**Computed maximum atomic spin moment and work function of selected films with (110) faces**

For 8 films with (110) faces, the maximum atomic spin moment and work function were calculated with PBE, using Quantum ESPRESSO, and are listed in the table.

```
crystal        crystal structure                    film  max. spin moment of an atom (μB)  work function (eV)
MnNiO2(110)               P4/mmm                   8.7 Å                              3.83                3.69
MnBiSb3(110)                   –  8 Å, Bi at the surface                              3.59                4.28
MnPtSb(110)         half-Heusler                  11.0 Å                              3.91                4.56
Fe2CoPd(110)              P4/mmm                   3.9 Å                              2.93                4.61
MnFeCoPt(110)               P4mm                   4.1 Å                              3.76                4.71
MnCoNi2(110)                Pmmm                   8.3 Å                              3.58                4.73
FeCo(110)              CsCl type                   4.0 Å                              2.87                4.74
FeRu(110)                      –  8 Å, Ru at the surface                              2.92                4.81
```

On the whole, the work function and the maximum atomic spin moment move in opposite directions: a larger work function mostly goes with a smaller maximum atomic spin moment. The trend does not hold for MnPtSb(110) and MnNiO2(110). Although MnPtSb(110) has a larger work function (4.56 eV versus 3.69 eV), its maximum atomic spin moment is larger, at 3.91 μB compared with 3.83 μB. Of the crystals listed, 4 contain iron. Their mean work function is 4.72 eV, compared with 4.32 eV for the others.